Calculated work function, mean nearest-neighbour distance and density of states near the Fermi level of sheets that contain hafnium

Using VASP with PBEsol, we calculated the work function, mean nearest-neighbour distance and density of states near the Fermi level of 9 sheets that contain hafnium. The table summarizes the values.

| crystal | work function (eV) | mean nearest-neighbour distance (Å) | DOS within 0.2 eV of the Fermi level (states/eV per atom) |
|---|---|---|---|
| ZrHfNb2Se8 | 5.051 | 2.60 | 0.44 |
| HfPbPBr | 4.061 | 2.63 | 0.40 |
| Hf4MoSe10 | 5.407 | 2.61 | 0.45 |
| HfTe2 | 4.765 | 2.86 | 0.30 |
| HfWTe4 | 4.507 | 2.76 | 0.60 |
| HfMoSe4 | 5.665 | 2.57 | 0.53 |
| Hf2MoS6 | 5.668 | 2.46 | 0.56 |
| Hf3VS8 | 5.839 | 2.44 | 0.34 |
| Hf2PTe2 | 4.913 | 2.70 | 0.34 |

Of the crystals in the table, Hf3VS8 has the largest work function, at 5.839 eV, and HfPbPBr has the smallest, at 4.061 eV. In most cases, a larger work function goes together with a smaller mean nearest-neighbour distance. Compare HfTe2 and HfPbPBr: the work function is larger for HfTe2 (4.765 eV as opposed to 4.061 eV), yet the mean nearest-neighbour distance of HfTe2 is larger, at 2.86 Å against 2.63 Å. Splitting the table by whether the crystals contain molybdenum gives 3 crystals with a mean work function of 5.580 eV, and a mean of 4.856 eV for the rest.